Calculations with PBE+D3(BJ) in SIESTA gave the effective hole mass and volume per atom of the 9 crystals that contain magnesium shown below. Mean atomic mass is determined by the formula and was not calculated.

\begin{tabular}{lrrrr}
\hline
crystal & structure & hole mass (mₑ) & mean atomic mass (u) & volume per atom (Å³) \\
\hline
Mg2ZnO3 & P-3m1 & 1.108 & 27 & 9.568 \\
MgZnO2 & P4/mmm & 0.752 & 30 & 9.685 \\
CaMg3H8 & Immm & 0.816 & 10 & 11.102 \\
MgZn3Cd2O6 & C2 & 0.450 & 45 & 13.467 \\
MgS & wurtzite & 0.669 & 28 & 22.729 \\
MgZn3Sn2Se3S3 & P31m & 0.449 & 66 & 24.997 \\
MgSe & wurtzite & 0.511 & 52 & 26.421 \\
CaMg2Bi2 & P-3m1 & 0.109 & 101 & 29.479 \\
MgTe & wurtzite & 0.468 & 76 & 33.532 \\
\hline
\end{tabular}

The effective hole mass ranges from 0.109 mₑ for CaMg2Bi2 to 1.108 mₑ for Mg2ZnO3. A higher mean atomic mass generally goes with a smaller effective hole mass. Compare Mg2ZnO3 and CaMg3H8. The mean atomic mass is higher for Mg2ZnO3 (27 u) than for CaMg3H8 (10 u), while the effective hole mass is larger for Mg2ZnO3 (1.108 mₑ) than for CaMg3H8 (0.816 mₑ). The 3 crystals that contain oxygen have a mean effective hole mass of 0.770 mₑ, against 0.504 mₑ for the others.